This table covers 9 crystals of two elements. For each, it gives the formation energy, volume per atom, elastic constant C12 and shear modulus, calculated with PBE in GPAW.

```
crystal   structure  formation energy (eV/atom)  volume per atom (Å³)  C12 (GPa)  shear modulus (GPa)
WO3       ReO3 type                       -2.13                 14.02         43                  127
SrSi2     CdI2 type                       -0.36                 23.76         45                   33
CoPd3    Cu3Au type                        0.05                 14.44        146                   65
HgTe         P3_121                       -0.13                 33.49          2                    8
MnPd3    Cu3Au type                       -0.21                 15.08        131                   59
VN        rock salt                       -0.93                  8.80        162                  159
MgAg3    Cu3Au type                       -0.17                 18.00         69                   27
NiPt2      fluorite                        0.22                 15.98        178                   17
Ge3N4         I-43d                        0.07                 11.72        144                   98
```

The highest shear modulus in the table belongs to VN (159 GPa). The lowest shear modulus belongs to HgTe (8 GPa). A trend links the two properties. When the shear modulus is higher, the volume per atom is usually smaller. SrSi2 and NiPt2 go against this trend. The shear modulus of SrSi2 is higher (33 GPa against 17 GPa). Yet its volume per atom is larger: 23.76 Å³ against 15.98 Å³.